**Calculated mean nearest-neighbour distance and surface energy for films with (110) faces that contain mercury**

We calculated the mean nearest-neighbour distance and surface energy of 7 films with (110) faces that contain mercury with PET-OMAD-S, using UPET. The results are collected in the table.

```
crystal,crystal structure,film,mean nearest-neighbour distance (Å),surface energy (J/m²)
HgPd(110),P4/mmm,6.3 Å,2.777,0.975
LaHg(110),CsCl type,13.8 Å,3.285,0.647
HgSe(110),zinc blende,8.7 Å,2.584,0.170
KHg2(110),Imma,8.6 Å,3.130,0.311
MgHgS2(110),P4/mmm,16.3 Å,2.615,0.293
MgHgTe2(110),I-42d,9.1 Å,2.754,0.236
Li3Hg(110),Fm-3m,4.6 Å,2.796,0.551
```

At the top of the range for surface energy was HgPd(110) with 0.975 J/m². At the bottom was HgSe(110) with 0.170 J/m². Crystals with a larger mean nearest-neighbour distance mostly had a higher surface energy as well, though not in every case.

Comparing KHg2(110) with HgPd(110) gave an exception. KHg2(110) had a larger mean nearest-neighbour distance, 3.130 Å against 2.777 Å, and still a surface energy that was lower, 0.311 J/m² against 0.975 J/m². With almost equal mean nearest-neighbour distances (2.777 Å and 2.754 Å), HgPd(110) and MgHgTe2(110) still came out with clearly different surface energies, 0.975 J/m² and 0.236 J/m².